Crystals of space group P4/mmm: calculated mean nearest-neighbour distance and maximum zone-centre phonon frequency without LO shift

Calculated values only: mean nearest-neighbour distance and maximum zone-centre phonon frequency without LO shift of 14 crystals of space group P4/mmm, obtained with CP2K 2026.2 at the PBE level. Mean atomic mass follows from the chemical formula alone and is given for comparison.

| crystal | mean nearest-neighbour distance (Å) | max. phonon at Γ, no LO shift (cm⁻¹) | mean atomic mass (u) |
|---|---|---|---|
| Pb2TeS | 3.16 | 83.8 | 143.5 |
| Cd7Si | 3.13 | 127.0 | 101.9 |
| AlIn | 3.08 | 195.6 | 70.9 |
| CuAu | 2.74 | 198.5 | 130.3 |
| RuMo | 2.76 | 205.5 | 98.5 |
| CuPt | 2.67 | 218.2 | 129.3 |
| MnGa | 2.66 | 262.2 | 62.3 |
| LiAuSe | 2.54 | 265.1 | 94.3 |
| TiAl3 | 2.79 | 276.8 | 32.2 |
| FeNi | 2.52 | 293.2 | 57.3 |
| VRuSi2 | 2.56 | 359.8 | 52.0 |
| Al2CoNi | 2.48 | 368.5 | 42.9 |
| HfSnPb2O6 | 2.24 | 712.9 | 80.8 |
| Sr2AsH | 2.74 | 766.4 | 62.8 |

At 766.4 cm⁻¹, the maximum zone-centre phonon frequency without LO shift of Sr2AsH is the highest in the set, while Pb2TeS sits at the bottom with 83.8 cm⁻¹. A higher maximum zone-centre phonon frequency without LO shift tends to come with a smaller mean nearest-neighbour distance in this set. Sr2AsH and LiAuSe go against this: Sr2AsH has the higher maximum zone-centre phonon frequency without LO shift (766.4 cm⁻¹ against 265.1 cm⁻¹), yet its mean nearest-neighbour distance is larger, 2.74 Å against 2.54 Å.